### Table of mean nearest-neighbour distance, Debye temperature, Poisson's ratio and Young's modulus for crystals of space group Pm

The table lists mean nearest-neighbour distance, Debye temperature, Poisson's ratio and Young's modulus for 10 crystals of space group Pm, calculated with PBEsol in the unnamed plane-wave code.

| crystal | mean nearest-neighbour distance (Å) | elastic Debye temperature (K) | Poisson's ratio | Young's modulus (GPa) |
|---|---|---|---|---|
| PdPt3Si4 | 2.42 | 352.4 | 0.32 | 200.91 |
| GaIn3N4 | 2.05 | 413.3 | 0.31 | 162.24 |
| ScIn3N4 | 2.12 | 384.3 | 0.34 | 132.45 |
| Lu3YO6 | 2.21 | 327.1 | 0.36 | 131.10 |
| La3YO6 | 2.33 | 326.4 | 0.36 | 103.84 |
| BiSbAs2O8 | 1.77 | 289.1 | 0.23 | 65.10 |
| In4SeS3 | 2.54 | 218.2 | 0.25 | 49.77 |
| In4Se3S | 2.61 | 202.3 | 0.25 | 48.44 |
| Al4SeS3 | 2.32 | 285.0 | 0.29 | 39.01 |
| Ga4SeS3 | 2.34 | 215.1 | 0.28 | 35.59 |

No crystal in the table exceeds PdPt3Si4 in Young's modulus (200.91 GPa), and none falls below Ga4SeS3 (35.59 GPa). On the whole, the Young's modulus is higher for crystals whose Debye temperature is higher. The tendency fails for GaIn3N4 compared with PdPt3Si4. Its Debye temperature is higher (413.3 K against 352.4 K), but its Young's modulus is lower (162.24 GPa against 200.91 GPa). The 4 crystals that contain sulfur have a mean Young's modulus of 43.20 GPa, the others one of 132.61 GPa. Down the group, the Young's modulus shows no steady trend: Al4SeS3 39.01 GPa, Ga4SeS3 35.59 GPa, In4SeS3 49.77 GPa.